Net spin moment per atom and formation energy of crystals of space group P4/mmm

The table below lists the net spin moment per atom and formation energy of 10 crystals of space group P4/mmm, calculated with PBE in VASP 6.6.1. No calculation was needed for the mean atomic mass, which followed from the formula.

| crystal | net moment per atom (μB) | formation energy (eV/atom) | mean atomic mass (u) |
|---|---|---|---|
| Ca2TaVO6 | 0.19 | -2.807 | 40.80 |
| NdBi2BrO4 | 0.37 | -1.966 | 88.26 |
| SrZrFe2O6 | 0.53 | -1.963 | 38.65 |
| Sr2NiOsO6 | 0.35 | -1.704 | 52.02 |
| RbCaFe4As4 | 0.00 | -0.408 | 64.86 |
| Al4Ni12C | 0.04 | -0.370 | 48.49 |
| Ca2MnIn8 | 0.00 | -0.210 | 95.79 |
| MgVPI | 0.00 | -0.068 | 58.28 |
| Mn6FeNi7 | 2.14 | -0.027 | 56.88 |
| CoMo | 0.65 | 0.135 | 77.44 |

A mean net spin moment per atom of 0.89 μB was found for the 3 crystals that contain iron, compared with 0.23 μB for the remainder. The net spin moment per atom did not follow the mean atomic mass in any evident way.